**Computed outward shift of the neighbours and maximum shift of a host atom for point defects in crystals that contain oxygen**

Using rigid-ion Morse in LAMMPS 22 Jul 2025, outward shift of the neighbours and maximum shift of a host atom were calculated for 15 point defects in crystals that contain oxygen, and the table gives the results.

\begin{tabular}{lrrrr}
\hline
crystal & crystal structure & defect & mean outward shift of neighbours (Å) & max. shift of a host atom (Å) \\
\hline
SiGeSn2O8 & C2/m & Si-on-Sn antisite, cell of 36 atoms & -0.163 & 0.3 \\
GeSnO4 & Cmmm & Ge-on-Sn antisite, cell of 24 atoms & -0.097 & 0.1 \\
SiGe3O8 & P2/m & Si-on-Ge antisite (site 2 of 2), cell of 48 atoms & -0.041 & 0.0 \\
Mg3Zn5O8 & P3m1 & Zn-on-Mg antisite (site 2 of 3), cell of 48 atoms & -0.023 & 0.0 \\
Mg7ZnO8 & Cmmm & Zn-on-Mg antisite (site 4 of 4), cell of 64 atoms & -0.016 & 0.0 \\
Mg4ZnO5 & R-3m & Zn-on-Mg antisite (site 2 of 2), cell of 40 atoms & -0.014 & 0.0 \\
Mg5ZnO6 & C2/m & Zn-on-Mg antisite (site 1 of 3), cell of 24 atoms & -0.013 & 0.0 \\
Mg5Zn3O8 & C2/m & Mg-on-Zn antisite (site 1 of 2), cell of 32 atoms & 0.015 & 0.0 \\
ZnCoO2 & P-4m2 & Co-on-Zn antisite, cell of 32 atoms & 0.016 & 0.0 \\
MgZn5O6 & P3m1 & Mg-on-Zn antisite (site 5 of 5), cell of 36 atoms & 0.023 & 0.0 \\
MgMnO2 & P2\_1/m & Mn-on-Mg antisite (site 2 of 2), cell of 32 atoms & 0.035 & 0.0 \\
Mg3Mn2O5 & C2/m & Mn-on-Mg antisite (site 2 of 2), cell of 30 atoms & 0.035 & 0.0 \\
Si2GeSnO8 & Pm & Ge-on-Si antisite (site 2 of 2), cell of 48 atoms & 0.041 & 0.1 \\
Mg2TiGeO6 & R3 & Ti-on-Ge antisite, cell of 40 atoms & 0.045 & 0.1 \\
Si3GeO8 & C2 & Ge-on-Si antisite (site 2 of 2), cell of 24 atoms & 0.104 & 0.1 \\
\hline
\end{tabular}

With 0.104 Å, the Ge-on-Si antisite in Si3GeO8 has the largest outward shift of the neighbours in the table, while the Si-on-Sn antisite in SiGeSn2O8 has the smallest, -0.163 Å. In this table the outward shift of the neighbours and the maximum shift of a host atom show no clear relation. For the 3 crystals that contain tin, the mean outward shift of the neighbours comes to -0.073 Å. The other crystals give a mean of 0.014 Å.